Here we turn to 19 crystals that contain nitrogen. Their electronic permittivity and band gap, as listed in the table, come from calculations with LDA performed in Quantum ESPRESSO 7.5. The structures used here are those obtained from a preceding relaxation with PBEsol.

| crystal | electronic relative permittivity | band gap (eV) |
|---|---|---|
| AlBPN (R3m) | 7.20 | 0.69 |
| YScInN3 (P3m1) | 9.42 | 1.09 |
| SrMg2N2 (P4mm) | 5.68 | 1.17 |
| ScB3N4 (P3m1) | 7.16 | 1.44 |
| ScAl2InN4 (P3m1) | 5.92 | 1.70 |
| GaAl3N4 (Pm-3m) | 5.77 | 1.70 |
| Al3InN4 (Pm-3m) | 6.13 | 1.74 |
| ScAl3N4 (Pm-3m) | 6.62 | 1.95 |
| Al2GaInN4 (P-42m) | 5.62 | 1.98 |
| ScAl5N6 (C2/m) | 6.07 | 2.54 |
| AlBN2 (R3m) | 4.82 | 3.05 |
| AlN (zinc blende) | 4.59 | 3.22 |
| Si3N4 (Fd-3m) | 5.27 | 3.26 |
| Si5GeN8 (F-43m) | 5.46 | 3.40 |
| RbN3 (P4/mmm) | 2.56 | 3.59 |
| Si3N4 (I-43d) | 4.70 | 3.92 |
| Si3N4 (P6_3/m) | 4.29 | 4.11 |
| BN (zinc blende) | 4.58 | 4.35 |
| AlN (NiAs type) | 5.19 | 4.78 |

The electronic permittivity ranges from 2.56 for RbN3 to 9.42 for YScInN3. Crystals with a higher electronic permittivity tend to have a smaller band gap.

A comparison of ScAl3N4 with SrMg2N2 runs the other way. With 6.62 against 5.68, the electronic permittivity of ScAl3N4 is higher, while its band gap, 1.95 eV against 1.17 eV, is larger. A mean electronic permittivity of 7.04 holds for the 5 crystals that contain scandium, and one of 5.13 for all other entries.

Calculations of this kind do not show whether all of these crystals can be made. Some of them exist only on paper.